**Results for crystals of space group Imm2: band gaps**

Here we have 8 crystals of space group Imm2. Their band gaps were computed with HSE06@PBE, using GPAW 26.7.0. For the structures, we relied on a prior relaxation with PBEsol. Unlike the other columns, the mean atomic mass needs no calculation, since the formula fixes it.

```
crystal   mean atomic mass (u)  band gap (eV)
SiSnC2O8                  24.9            4.2
Si3Ge3N8                  29.6            3.4
Zn3SeS2                   56.5            2.9
In2B3N5                   33.2            2.4
Al5AsP4                   33.4            2.1
Al2BAs3                   48.3            1.4
AlGa4As5                  68.0            1.4
Hf2SeS3                   88.7            1.1
```

As a rule, crystals with a higher mean atomic mass here have a smaller band gap, though not every pair follows it. Look at Zn3SeS2 and Al5AsP4 to see that the rule is not strict: Zn3SeS2 has a higher mean atomic mass (56.5 u against 33.4 u), but a larger band gap (2.9 eV against 2.1 eV).